### Data on transverse speed of sound and effective hole mass for crystals of four elements

For each of 8 crystals of four elements, the table gives transverse speed of sound and effective hole mass. The values come from calculations with PBE, carried out in the unnamed plane-wave code.

| crystal | transverse speed of sound (km/s) | hole mass (mₑ) |
|---|---|---|
| ScZnGaO4 (Imma) | 3.7 | 1.34 |
| Zn2CrAl3S8 (R-3m) | 3.7 | 1.34 |
| AlGa4InN6 (Cm) | 4.1 | 0.43 |
| HfTiNi2Sn2 (Pmn2_1) | 2.9 | 0.74 |
| LuYTa2O8 (P2) | 2.5 | 3.11 |
| In4Si3GeO14 (R-3m) | 3.7 | 3.30 |
| Lu2Si3N4O3 (P-42_1m) | 3.8 | 1.57 |
| HfTiPb2O6 (P4mm) | 2.2 | 0.57 |

The data give no consistent trend of effective hole mass with transverse speed of sound. Of all entries, In4Si3GeO14 has the largest effective hole mass, 3.30 mₑ, and AlGa4InN6 the smallest effective hole mass, 0.43 mₑ.

Not all of the crystals listed are necessarily obtainable, and calculations of this kind cannot decide this. Some exist only on paper.